None of the numbers below were measured. The minimum direct gaps of these 11 crystals that contain gallium were calculated with HSE06 in the unnamed code. The crystal structures were relaxed beforehand with r2SCAN, a different method from the one used for these values. Mean atomic masses need no calculations of this kind, since the formula fixes them.

\begin{tabular}{lrr}
\hline
crystal & minimum direct gap (eV) & mean atomic mass (u) \\
\hline
GaIn4Sb3As2 (Cm) & 0.2 & 104.41 \\
Ga6SbAs3P2 (P3m1) & 0.4 & 68.90 \\
Ga2In3As3P2 (R3m) & 0.7 & 77.06 \\
Ga2SbAs (Pmn2\_1) & 0.7 & 84.03 \\
Ga2In5P7 (R3m) & 1.4 & 66.45 \\
AlGa4As5 (R3m) & 1.5 & 68.05 \\
Sc2GaN3 (Cmc2\_1) & 2.1 & 33.61 \\
Ga2O3 (P6\_3/mmc) & 3.9 & 37.49 \\
ScGaO3 (Cm) & 4.7 & 32.54 \\
Ga2SiGeO7 (Cm) & 4.8 & 32.01 \\
Al2Ga2SnO8 (C2/m) & 4.9 & 33.85 \\
\hline
\end{tabular}

The mean atomic mass generally moves against the minimum direct gap. Crystals with a larger minimum direct gap mostly show a lower mean atomic mass, even if not all of them do. Not every crystal fits. Al2Ga2SnO8 has a minimum direct gap of 4.9 eV and ScGaO3 one of 4.7 eV, so the minimum direct gap of Al2Ga2SnO8 is larger. Yet the mean atomic mass of Al2Ga2SnO8 is higher: 33.85 u against 32.54 u. On average, the minimum direct gap is 4.6 eV for the 4 crystals that contain oxygen and 1.0 eV for the others.